Calculations with PET-MAD-S 1.6, carried out in UPET 0.3.1, gave the mean nearest-neighbour distance, elastic constant C33 and shear modulus of 15 crystals of space group R-3m shown in the table. The values of mean atomic mass were taken from the formulas and were not part of the computed results.

| crystal | mean nearest-neighbour distance (Å) | C33 (GPa) | mean atomic mass (u) | shear modulus (GPa) |
|---|---|---|---|---|
| K4ZnAs2 | 2.90 | 42.52 | 53.09 | 9.2 |
| InCuTe2 | 2.86 | 99.53 | 108.39 | 18.9 |
| CdPbS2 | 2.81 | 100.64 | 95.93 | 25.4 |
| MgIn2As2 | 2.72 | 108.59 | 80.76 | 25.6 |
| Ti3PtS8 | 2.41 | 95.68 | 49.60 | 29.6 |
| LiYS2 | 2.73 | 77.73 | 39.99 | 32.0 |
| Mg4GaSb | 2.75 | 91.66 | 48.12 | 32.1 |
| SiGe | 2.37 | 155.45 | 50.36 | 47.4 |
| HfNbV4 | 2.67 | 187.35 | 79.19 | 48.7 |
| Zr3Ge3N8 | 2.05 | 393.82 | 43.12 | 79.6 |
| HfZnN2 | 2.21 | 340.37 | 67.97 | 90.0 |
| Hf5GeN8 | 2.08 | 357.30 | 76.94 | 93.9 |
| TaNb6C7 | 2.24 | 327.49 | 58.75 | 118.0 |
| VMoC2 | 2.11 | 418.97 | 42.73 | 146.2 |
| ScHfN2 | 2.25 | 418.13 | 62.87 | 164.2 |

A tendency was seen for the shear modulus to be higher in crystals with a higher elastic constant C33. For InCuTe2 and LiYS2, the relation was reversed: InCuTe2 had the higher elastic constant C33 (99.53 GPa, compared with 77.73 GPa), yet its shear modulus (18.9 GPa) was lower than that of LiYS2 (32.0 GPa). A further exception was found for CdPbS2 and Mg4GaSb. Although the elastic constant C33 of CdPbS2 was higher (100.64 GPa vs. 91.66 GPa), its shear modulus of 25.4 GPa was lower than the 32.1 GPa of Mg4GaSb.